Here we collect 9 films with (010) faces. For each one the table gives the minimum direct gap, ionisation energy and electron affinity, calculated with HSEsol using VASP 6.6.1. We did not relax the structures with the same method. They had already been relaxed with HSE06.

```
crystal         crystal structure    film  minimum direct gap (eV)  ionisation energy (eV)  electron affinity (eV)
Sr2MgSb2(010)              Cmc2_1   8.8 Å                    1.342                    3.39                   2.067
KTlO(010)                    C2/m   5.4 Å                    1.497                    3.65                   2.156
Ga2O3(010)                   Pbcn  10.0 Å                    2.641                    7.79                   5.150
InAlN2(010)                Pna2_1  13.3 Å                    2.472                    6.26                   3.790
Al4Sb2AsP(010)                 Cm   8.3 Å                    1.786                    5.63                   4.106
Al4GaAsP4(010)                 Cm   3.9 Å                    2.983                    6.39                   3.569
CaAl2O4(010)               P2_1/m   5.7 Å                    5.235                    6.43                   1.204
Mg6Se5S(010)                 C2/m  17.2 Å                    1.992                    5.54                   3.545
NbAlO4(010)              P2_12_12   7.4 Å                    3.855                    7.55                   3.691
```

The minimum direct gap ranges from 1.342 eV for Sr2MgSb2(010) up to 5.235 eV for CaAl2O4(010). Crystals with a higher ionisation energy tend to have a larger minimum direct gap as well, though not in every case. Compare Ga2O3(010) with CaAl2O4(010): Ga2O3(010) has a higher ionisation energy (7.79 eV versus 6.43 eV), and still its minimum direct gap of 2.641 eV is smaller than the 5.235 eV of CaAl2O4(010). Compare Al4GaAsP4(010) and CaAl2O4(010). Their ionisation energy is close (6.39 eV versus 6.43 eV), while their minimum direct gap is not (2.983 eV versus 5.235 eV). Taking only the 5 crystals that contain aluminium, the mean minimum direct gap comes to 3.266 eV. The rest of the table gives 1.868 eV.